### A table of density and elastic constant C12 for crystals that contain antimony

The table lists density and elastic constant C12 for 11 crystals that contain antimony. All values were obtained from PET-MAD-S 1.6 calculations in UPET.

| crystal | structure | density (g/cm³) | C12 (GPa) |
|---|---|---|---|
| AuPd2SnSb | P3m1 | 10.9 | 103.7 |
| V3BiSb | R-3m | 8.8 | 103.6 |
| MgAg4Sb2 | R-3m | 7.9 | 74.7 |
| Sn2SbI | P4/mmm | 6.1 | 41.2 |
| Y2MgSb2 | P4/mbm | 5.5 | 31.4 |
| In7Sb2As4P | R3m | 5.5 | 36.5 |
| AlGa5InSb7 | R3m | 5.3 | 29.2 |
| GaIn2Sb2P | P3m1 | 5.3 | 32.0 |
| Al2Ga2InSb5 | R3m | 5.0 | 30.4 |
| BaSbH | R3m | 4.8 | 15.1 |
| Y4Sb2Te3 | P-43m | 4.5 | 41.7 |

The highest density in the table belongs to AuPd2SnSb (10.9 g/cm³), the lowest to Y4Sb2Te3 (4.5 g/cm³). The data show a tendency for density to be higher where elastic constant C12 is higher. An exception is Y4Sb2Te3, whose elastic constant C12 of 41.7 GPa exceeds that of Y2MgSb2 (31.4 GPa), yet whose density (4.5 g/cm³) is lower than that of Y2MgSb2 (5.5 g/cm³).